I used UPET with PET-OMat-S to calculate the volume per atom and density of 6 crystals of space group R3m, and the table lists the results. I obtained the mean atomic mass from the formula, not from the calculations.

```
crystal,mean atomic mass (u),volume per atom (Å³),density (g/cm³)
NaSc3HgSb3As,88.74,32.100,4.6
Co4Ni2Rh,65.15,11.424,9.5
HfGe2N4,54.25,11.511,7.8
AlAgO2,41.71,11.095,6.2
Li2Sn2C3,41.05,14.368,4.7
Si5GeC2,29.63,15.127,3.3
```

- At 9.5 g/cm³, the density of Co4Ni2Rh is the highest in the set. The lowest density belongs to Si5GeC2, with 3.3 g/cm³.
- A larger volume per atom usually goes with a lower density in this table.
- The tendency does not hold for NaSc3HgSb3As and Si5GeC2. The volume per atom is 32.100 Å³ for NaSc3HgSb3As and 15.127 Å³ for Si5GeC2, so it is larger for NaSc3HgSb3As, whereas the density of NaSc3HgSb3As (4.6 g/cm³) is higher than that of Si5GeC2 (3.3 g/cm³).
- Density is mean atomic mass over volume per atom, so the larger volume per atom of NaSc3HgSb3As is outweighed by its mean atomic mass of 88.74 u, compared with 29.63 u for Si5GeC2. This makes NaSc3HgSb3As the denser crystal.